# Results for crystals that contain silver: density and volume per atom

The following 18 crystals that contain silver are shown with density and volume per atom. The calculations used r2SCAN and were run in VASP. The mean atomic mass needs no calculation. The formula alone fixes it.

| crystal | structure | density (g/cm³) | mean atomic mass (u) | volume per atom (Å³) |
|---|---|---|---|---|
| In2AgAu4Sn | Pmm2 | 12.5 | 155.5 | 20.69 |
| InAg2AuPd | R3m | 11.8 | 126.8 | 17.92 |
| In6Ni2CuAg3Au3 | R3 | 10.3 | 119.0 | 19.24 |
| Al2AgAu | P-1 | 8.8 | 89.7 | 16.90 |
| Ca3Ag8 | Im-3m | 6.7 | 89.4 | 22.16 |
| Mg2AgAu | P4/mmm | 8.3 | 88.4 | 17.61 |
| Cd2Cu2Ag2GeSnSe8 | C2 | 5.7 | 86.9 | 25.46 |
| AlCd2AgSe4 | Pmm2 | 5.2 | 84.4 | 26.97 |
| Ag5Pb2O6 | P-31m | 8.8 | 80.7 | 15.29 |
| CsAgCl2 | P4/nmm | 4.1 | 77.9 | 31.59 |
| Ag8O3F | P-3m1 | 8.9 | 77.5 | 14.39 |
| Ag2O | CdI2 type | 9.0 | 77.2 | 14.24 |
| GaCd4AgO6 | P2/m | 7.9 | 60.3 | 12.61 |
| V3Ag2TeS6 | P-62m | 5.4 | 57.4 | 17.75 |
| Li2Al3Ag3 | Pmmn | 5.5 | 52.3 | 15.85 |
| AlAgCl4 | P-42c | 2.6 | 46.1 | 29.24 |
| Al9CuAg2 | P4/mmm | 4.6 | 43.5 | 15.84 |
| AgSiBO4 | I-4 | 4.5 | 30.1 | 11.23 |

In2AgAu4Sn has the highest density in the table, 12.5 g/cm³. AlAgCl4 has the lowest density, 2.6 g/cm³. In general, the higher the mean atomic mass, the higher the density.

Compare Ca3Ag8 and Ag2O. The mean atomic mass is higher for Ca3Ag8 (89.4 u) than for Ag2O (77.2 u). The density is lower for Ca3Ag8 (6.7 g/cm³) than for Ag2O (9.0 g/cm³). The atoms of Ca3Ag8 are heavier on average than those of Ag2O. Yet Ca3Ag8 is the less dense crystal. Its atoms take more room, 22.16 Å³ against 14.24 Å³. Since density is mean atomic mass divided by volume per atom, this explains it. AlCd2AgSe4 and GaCd4AgO6 likewise do not follow the tendency. With 84.4 u, the mean atomic mass of AlCd2AgSe4 is higher than the 60.3 u of GaCd4AgO6. Its density of 5.2 g/cm³ is nonetheless lower than 7.9 g/cm³. The volume per atom of AlCd2AgSe4 is 26.97 Å³. That of GaCd4AgO6 is 12.61 Å³. This difference makes AlCd2AgSe4 less dense, even with its heavier atoms. Density is mean atomic mass over volume per atom. The table can be split by whether the crystals contain indium. The 3 that do have a mean density of 11.5 g/cm³. The others have a mean of 6.4 g/cm³.